Band gap and density of crystals of space group P6_3mc that contain tellurium

For 9 crystals of space group P6_3mc that contain tellurium, the table gives the band gap and density as calculated with r2SCAN. The calculations were run in VASP.

\begin{tabular}{lrr}
\hline
crystal & band gap (eV) & density (g/cm³) \\
\hline
Hg3TeSe2 & 0.0 & 7.755 \\
Cd3TeSe2 & 0.6 & 5.565 \\
Cd2TeSe & 0.6 & 5.594 \\
Zn3TeSe2 & 1.1 & 5.405 \\
BiTeF & 1.5 & 7.080 \\
CuTeCN & 1.6 & 3.876 \\
LaTeF & 1.9 & 5.618 \\
K6ZnTe4 & 2.0 & 3.121 \\
Mg3TeSe2 & 2.4 & 3.475 \\
\hline
\end{tabular}

Mg3TeSe2 has the largest band gap in the table, 2.4 eV, and Hg3TeSe2 the smallest, 0.0 eV. Crystals with a larger band gap mostly have a lower density. Compare LaTeF and Zn3TeSe2: the band gap is larger for LaTeF (1.9 eV, against 1.1 eV), but the density is higher (5.618 g/cm³, against 5.405 g/cm³). In the series Zn3TeSe2 1.1 eV, Cd3TeSe2 0.6 eV, Hg3TeSe2 0.0 eV, only one element changes, moving down a group of the periodic table, and the band gap falls at every step.